## Lattice parameter c and density of states near the Fermi level of crystals of space group Pmm2

This table holds calculated lattice parameter c and density of states near the Fermi level for 7 crystals of space group Pmm2. The method was optB86b-vdW, run in VASP. Unlike the other values, the mean atomic mass is simply worked out from the formula.

| crystal | c (Å) | mean atomic mass (u) | DOS within 0.2 eV of the Fermi level (states/eV per atom) |
|---|---|---|---|
| TiVCu2 | 4.477 | 56 | 0.8 |
| HfTi2TaN4 | 5.203 | 64 | 0.4 |
| TaAlCoCu | 5.159 | 83 | 0.7 |
| WMoN2 | 4.958 | 77 | 0.5 |
| TiNbCu2 | 4.657 | 67 | 0.7 |
| NiPdSiGe | 4.964 | 66 | 0.3 |
| TiTaCu2 | 4.679 | 89 | 0.7 |

Crystals with a larger lattice parameter c tend to have a lower density of states near the Fermi level. The rule is not strict. TaAlCoCu and WMoN2 break the pattern. With 5.159 Å against 4.958 Å, TaAlCoCu has the larger lattice parameter c. Its density of states near the Fermi level of 0.7 states/eV per atom is higher than the 0.5 states/eV per atom of WMoN2.